**Computed energy above the bulk and band gap in sheets that contain molybdenum**

Using GPAW with r2SCAN+D3(BJ), I calculated the energy above the bulk and band gap of 8 sheets that contain molybdenum, as listed below.

```
crystal             form  energy above the bulk (J/m²)  band gap (eV)
W2MoSe2S4   single layer                          0.44           1.79
Mo3TeSe5    single layer                          0.43           1.49
W3MoS8          2 layers                          0.47           1.39
W2MoSe3S3       2 layers                          0.45           1.26
Mo4Te2SeS5      2 layers                          0.47           0.64
ReMoSe4         2 layers                          0.48           0.00
TiMoTe4         2 layers                          0.58           0.00
NbMoSe4     single layer                          0.48           0.00
```

Crystals with a higher energy above the bulk mostly had a smaller band gap. W2MoSe2S4 and Mo3TeSe5 did not fit this. The energy above the bulk of W2MoSe2S4 was higher (0.44 J/m² against 0.43 J/m²), but its band gap was larger, 1.79 eV against 1.49 eV. The lowest energy above the bulk belonged to Mo3TeSe5 (0.43 J/m²) and the highest energy above the bulk to TiMoTe4 (0.58 J/m²).